Band gap, formation energy and mean nearest-neighbour distance for a set of crystals of space group Pmmn that contain sulfur

The data set covers 9 crystals of space group Pmmn that contain sulfur. For each of them it gives the band gap, formation energy and mean nearest-neighbour distance, calculated with PBEsol using VASP 6.6.1.

```
crystal  band gap (eV)  formation energy (eV/atom)  mean nearest-neighbour distance (Å)
V2SeS            0.000                      -0.852                                2.348
HfSnS4           0.814                      -0.889                                2.466
Zn2SeS           0.000                      -0.469                                2.519
ZnPbS2           0.306                      -0.486                                2.554
CaZnS2           2.135                      -1.318                                2.556
MgPbS2           1.046                      -0.951                                2.657
Cd2SeS           0.000                      -0.495                                2.716
Hg2SeS           0.000                      -0.076                                2.740
Pb2SeS           0.175                      -0.538                                2.966
```

For the crystals that contain selenium, 5 in number, the mean band gap is 0.035 eV. The rest come to 1.075 eV. On the whole, formation energy and band gap move in opposite directions: where the formation energy is higher, the band gap tends to be smaller. For ZnPbS2 and V2SeS the tendency is reversed: formation energy -0.486 eV/atom against -0.852 eV/atom, band gap 0.306 eV against 0.000 eV, so ZnPbS2 has the higher formation energy but the larger band gap.